# Density and mean nearest-neighbour distance of crystals of two elements

The table below lists the density and mean nearest-neighbour distance of 20 crystals of two elements, calculated with PET-OMat-S in UPET 0.3.1. The mean atomic mass listed was obtained from the formula of each crystal.

<table>
<tr><th>crystal</th><th>mean atomic mass (u)</th><th>density (g/cm³)</th><th>mean nearest-neighbour distance (Å)</th></tr>
<tr><td>BiO2 (rutile)</td><td>80</td><td>8.3</td><td>2.2605</td></tr>
<tr><td>CoAg (CsCl type)</td><td>83</td><td>9.6</td><td>2.6572</td></tr>
<tr><td>Co6Pd (P-3m1)</td><td>66</td><td>9.4</td><td>2.4653</td></tr>
<tr><td>Sc5Ge3 (P6_3/mcm)</td><td>55</td><td>4.5</td><td>2.7694</td></tr>
<tr><td>CaGe2 (rutile)</td><td>62</td><td>3.1</td><td>2.4654</td></tr>
<tr><td>TiN (zinc blende)</td><td>31</td><td>4.2</td><td>1.9924</td></tr>
<tr><td>AlSn3 (P-6m2)</td><td>96</td><td>6.2</td><td>3.1881</td></tr>
<tr><td>Ti3Al8 (C2/m)</td><td>33</td><td>3.4</td><td>2.7265</td></tr>
<tr><td>CsAu (CsCl type)</td><td>165</td><td>6.5</td><td>3.7879</td></tr>
<tr><td>IrRu (R-3m)</td><td>147</td><td>17.2</td><td>2.6917</td></tr>
<tr><td>BaAu2 (P6/mmm)</td><td>177</td><td>10.0</td><td>3.0546</td></tr>
<tr><td>Al2Cu (Immm)</td><td>39</td><td>4.5</td><td>2.6754</td></tr>
<tr><td>Si2Sn (I-4m2)</td><td>58</td><td>3.9</td><td>2.5099</td></tr>
<tr><td>SiGe3 (P-3m1)</td><td>61</td><td>4.5</td><td>2.4363</td></tr>
<tr><td>Fe3Ni5 (Amm2)</td><td>58</td><td>9.1</td><td>2.4409</td></tr>
<tr><td>HfMo2 (cubic Laves)</td><td>123</td><td>11.4</td><td>2.8293</td></tr>
<tr><td>CaAl2 (cubic Laves)</td><td>31</td><td>2.4</td><td>2.9976</td></tr>
<tr><td>GaSi3 (Fm-3m)</td><td>38</td><td>4.0</td><td>2.7393</td></tr>
<tr><td>AuPd (WC type)</td><td>152</td><td>15.1</td><td>2.8611</td></tr>
<tr><td>FeNi4 (C2/m)</td><td>58</td><td>8.8</td><td>2.4785</td></tr>
</table>

The highest density in the table belonged to IrRu, at 17.2 g/cm³, and the lowest to CaAl2, at 2.4 g/cm³. In most cases, the crystals with the higher density also showed the higher mean atomic mass.

Al2Cu and CaGe2 went against this trend. Al2Cu had the higher density of the two (4.5 g/cm³ against 3.1 g/cm³), yet its mean atomic mass was lower: 39 u against 62 u. Although CaGe2 had heavier atoms than Al2Cu, it was less dense. The volume per atom explained this: 32.79 Å³ for CaGe2 and 14.57 Å³ for Al2Cu. As density is mean atomic mass over volume per atom, the volume difference was the reason. The mean density was 4.1 g/cm³ among the 4 crystals that contain aluminium and 8.1 g/cm³ among the rest.